### Minimum optical phonon frequency and formation energy of crystals that contain copper

The minimum optical phonon frequency and formation energy given below were computed for 11 crystals that contain copper at the PBEsol level, with VASP used for all runs.

```
crystal       structure  min. optical phonon at Γ (cm⁻¹)  formation energy (eV/atom)
Cu2Ru              Immm                           149.57                      0.3213
CuCrO2             R-3m                           140.30                     -1.4544
TiTaCu2         Heusler                           126.22                      0.0899
InCuAu     half-Heusler                           115.02                      0.0178
ScCuAs2          P4/nmm                            85.72                     -0.7542
AlGaCu2O4         P-3m1                            60.94                     -1.7727
CaAlCuSb2          P3m1                            54.12                     -0.3692
TlCuSeS            Pmm2                            46.57                     -0.2181
LuCuHgAs2          P3m1                            45.96                     -0.4660
Al12CuRu           Amm2                           -32.87                     -0.1347
CsNa2CuS2          P4mm                           -65.02                     -0.5350
```

Of all entries, Cu2Ru has the highest minimum optical phonon frequency, at 149.57 cm⁻¹, while CsNa2CuS2 has the lowest minimum optical phonon frequency, at -65.02 cm⁻¹. Within this table, minimum optical phonon frequency cannot be predicted from formation energy in any evident way. For the phonon frequencies in the table, the convention is followed that imaginary values are given as negative. An imaginary frequency shows that this form of the structure is not stable.